The static permittivity, band gap and maximum zone-centre phonon frequency without LO shift of 10 crystals that contain silicon were calculated with r2SCAN, using the unnamed plane-wave code, and are given in the table.

```
crystal             static relative permittivity  band gap (eV)  max. phonon at Γ, no LO shift (cm⁻¹)
Ba2SiGeN4 (I-4)                               19           2.79                                885.27
MgSiSe3 (R-3)                                 17           1.12                                393.20
Ca2SiO4 (I4/mmm)                              15           4.91                                742.00
ZnSiO3 (Imm2)                                 12           3.26                                904.35
La2Si2O7 (P2_1/m)                             11           5.48                               1026.09
Sc2SiGeO7 (Cm)                                11           5.04                               1104.71
Si4GeC5 (I-4)                                 10           1.81                                857.88
ZnAg2SiS4 (Pmn2_1)                             8           1.85                                527.29
SiBPN4 (R3)                                    6           4.79                               1391.55
SiO2 (P4_12_12)                                4           6.34                               1199.19
```

The maximum zone-centre phonon frequency without LO shift of SiBPN4, 1391.55 cm⁻¹, is the highest in the table. That of MgSiSe3, 393.20 cm⁻¹, is the lowest. Crystals with a larger band gap mostly have a higher maximum zone-centre phonon frequency without LO shift, with some exceptions. La2Si2O7 and SiBPN4 go against this: La2Si2O7 has the larger band gap (5.48 eV against 4.79 eV) but the lower maximum zone-centre phonon frequency without LO shift (1026.09 cm⁻¹ against 1391.55 cm⁻¹). Ca2SiO4 and Ba2SiGeN4 give another counterexample. The band gap of Ca2SiO4, 4.91 eV, is larger than the 2.79 eV of Ba2SiGeN4, while the maximum zone-centre phonon frequency without LO shift of Ca2SiO4, 742.00 cm⁻¹, is lower than the 885.27 cm⁻¹ of Ba2SiGeN4.